Below are calculated effective hole mass and minimum direct gap for 11 crystals of three elements. The calculations used HSE06+D3(BJ) and ran in the unnamed plane-wave code. The atom positions and cell shapes come from an earlier relaxation with r2SCAN+D3(BJ). The mean atomic mass is not a calculated result. It follows directly from each formula.

\begin{tabular}{lrrrr}
\hline
crystal & structure & mean atomic mass (u) & hole mass (mₑ) & minimum direct gap (eV) \\
\hline
CdH6C2 & P2\_1/c & 15.8 & 1.32 & 4.9 \\
Bi2SeO5 & Aem2 & 72.1 & 1.85 & 4.1 \\
H8C16S3 & P2\_12\_12\_1 & 11.0 & 4.24 & 3.7 \\
H2C7O6 & P-1 & 12.1 & 1.73 & 3.3 \\
TeH8C13 & P2/c & 13.3 & 2.11 & 3.0 \\
Pt2Sn3S10 & C2/m & 71.1 & 1.37 & 2.2 \\
ScSiSe3 & R-3 & 62.0 & 1.88 & 2.2 \\
WMo3S8 & Imm2 & 60.7 & 0.67 & 2.0 \\
H2Se6C7 & P-1 & 37.3 & 1.28 & 1.8 \\
Ge3As2P & C2/m & 66.5 & 0.30 & 1.1 \\
GeBiTe3 & P-31m & 132.9 & 0.45 & 0.8 \\
\hline
\end{tabular}

As a rule, the minimum direct gap goes up with the effective hole mass. It is a tendency, not a law. Not every crystal fits. TeH8C13 has a larger effective hole mass than CdH6C2, 2.11 mₑ against 1.32 mₑ. Yet its minimum direct gap is smaller, 3.0 eV against 4.9 eV. CdH6C2 has the largest minimum direct gap in the table, at 4.9 eV. GeBiTe3 has the smallest, at 0.8 eV. Compare Bi2SeO5 and ScSiSe3. Their effective hole mass barely differs: 1.85 mₑ against 1.88 mₑ. Their minimum direct gap does: 4.1 eV against 2.2 eV. The 5 crystals that contain carbon have a mean minimum direct gap of 3.3 eV. The others average 2.1 eV.